### Work function and density of states near the Fermi level of films that contain ruthenium

The table below lists the work function and density of states near the Fermi level of 12 films that contain ruthenium, all calculated with WC in Quantum ESPRESSO 7.5. Before these calculations, all structures were relaxed with a different method, PBEsol.

| crystal | crystal structure | film | work function (eV) | DOS within 0.2 eV of the Fermi level (states/eV per atom) |
|---|---|---|---|---|
| Al4RuMo(010) | Cmmm | 16.9 Å | 3.843 | 0.63 |
| HfRu(110) | CsCl type | 11.3 Å | 4.455 | 0.60 |
| BaRu2AsP(101) | – | 8 Å, P at the surface | 4.044 | 0.82 |
| BaRu2BiAs(101) | – | 8 Å, Bi at the surface | 4.170 | 0.97 |
| TaAlNiRu(110) | P4mm | 8.4 Å | 4.502 | 0.74 |
| RuWO4(100) | – | 10 Å, O at the surface | 5.531 | 0.58 |
| CoRuSi2(110) | P4/mmm | 8.1 Å | 4.771 | 0.39 |
| Ru3W3Se2O10(100) | – | 10 Å, Se at the surface | 4.691 | 0.49 |
| BaRu2SbAs(101) | – | 8 Å, Sb at the surface | 4.412 | 1.01 |
| TaNb3Ru4(010) | – | 12 Å, Nb at the surface | 4.460 | 0.87 |
| BaRu2As2(101) | – | 8 Å, As at the surface | 4.217 | 0.95 |
| RuO2(100) | rutile | 11.2 Å | 5.660 | 0.58 |

- The density of states near the Fermi level is highest for BaRu2SbAs(101), at 1.01 states/eV per atom, and lowest for CoRuSi2(110), at 0.39 states/eV per atom.
- As a rule, though not without exceptions, the crystals whose density of states near the Fermi level is higher are those whose work function is smaller.
- You can see an exception in BaRu2SbAs(101) and Al4RuMo(010): BaRu2SbAs(101) has the higher density of states near the Fermi level of the two, 1.01 states/eV per atom compared with 0.63 states/eV per atom, and still its work function (4.412 eV) is larger than that of Al4RuMo(010) (3.843 eV).